What follows is a table of 10 crystals of two elements together with their Fermi velocity and density of states near the Fermi level, each value calculated with PBE in FLEUR MaX-R8.1. A prior relaxation with PBEsol provided the crystal structures on which these calculations are based.

| crystal | structure | mean Fermi velocity (×10⁵ m/s) | DOS within 0.2 eV of the Fermi level (states/eV per atom) |
|---|---|---|---|
| CaLa | P4/mmm | 3.16 | 1.579 |
| GdCd | CsCl type | 3.11 | 1.054 |
| FeCo3 | P4/mmm | 3.21 | 1.045 |
| CaSn | Cmcm | 4.33 | 0.493 |
| GaAs | NiAs type | 8.41 | 0.416 |
| In2Pt | antifluorite | 11.45 | 0.375 |
| NbZn3 | Cu3Au type | 5.54 | 0.341 |
| Al3Pt | R-3m | 6.23 | 0.323 |
| InAu3 | I4/mmm | 10.80 | 0.302 |
| AlAg | NiAs type | 9.59 | 0.289 |

Across the table, crystals with a higher Fermi velocity mostly have a lower density of states near the Fermi level, although the link is not strict. The tendency does not hold for GaAs and NbZn3. Here the crystal with the higher Fermi velocity is GaAs (8.41 ×10⁵ m/s against 5.54 ×10⁵ m/s), but the density of states near the Fermi level of GaAs (0.416 states/eV per atom) is higher than that of NbZn3 (0.341 states/eV per atom). Likewise, In2Pt has a higher Fermi velocity than Al3Pt (11.45 ×10⁵ m/s against 6.23 ×10⁵ m/s), and still the density of states near the Fermi level of In2Pt is higher, with 0.375 states/eV per atom compared with 0.323 states/eV per atom. Of the crystals in the table, CaLa has the highest density of states near the Fermi level, at 1.579 states/eV per atom, and AlAg the lowest density of states near the Fermi level, at 0.289 states/eV per atom.